Outward shift of the neighbours and defect formation energy of point defects in crystals that contain molybdenum: calculated values

In the table, calculated values of the outward shift of the neighbours and defect formation energy are given for 9 point defects in crystals that contain molybdenum. The calculations were performed with GPAW at the PBEsol level.

| crystal | crystal structure | defect | mean outward shift of neighbours (Å) | defect formation energy (eV) |
|---|---|---|---|---|
| W7Mo | P-4m2 | W-on-Mo antisite, cell of 32 atoms | 0.00 | -0.08 |
| NbMoB4 | P6/mmm | Mo vacancy, cell of 23 atoms | -0.05 | 0.29 |
| Al5CuWMo | P4/mmm | W-on-Al antisite (next to 8 Al and 4 W), cell of 32 atoms | 0.00 | 1.51 |
| TlMo3Te3 | P6_3/m | Te-on-Tl antisite, cell of 28 atoms | -0.02 | 1.59 |
| YMo4N5 | P4/mmm | Mo vacancy, cell of 29 atoms | 0.09 | 1.85 |
| MoSi3C4 | P3m1 | Mo vacancy, cell of 31 atoms | 0.14 | 2.88 |
| NbMoAs2 | P-3m1 | As-on-Nb antisite (site 2 of 2), cell of 32 atoms | 0.03 | 3.59 |
| W2MoS6 | – | Mo vacancy, sheet, cell of 35 atoms | 0.03 | 7.27 |
| Ba2ZnMoO6 | Fm-3m | Zn-on-Mo antisite, cell of 40 atoms | 0.14 | 9.38 |

Among the crystals listed, the defect formation energy is highest for the Zn-on-Mo antisite in Ba2ZnMoO6, at 9.38 eV, and lowest for the W-on-Mo antisite in W7Mo, at -0.08 eV. Where the outward shift of the neighbours is larger, the defect formation energy is mostly higher too. The Mo vacancy in MoSi3C4 goes against this: its outward shift of the neighbours is larger than that of the Mo vacancy in W2MoS6 (0.14 Å against 0.03 Å), yet its defect formation energy is lower (2.88 eV against 7.27 eV).

Only neutral defects are treated here, and the pure elements serve as the reservoir for exchanged atoms in the energies.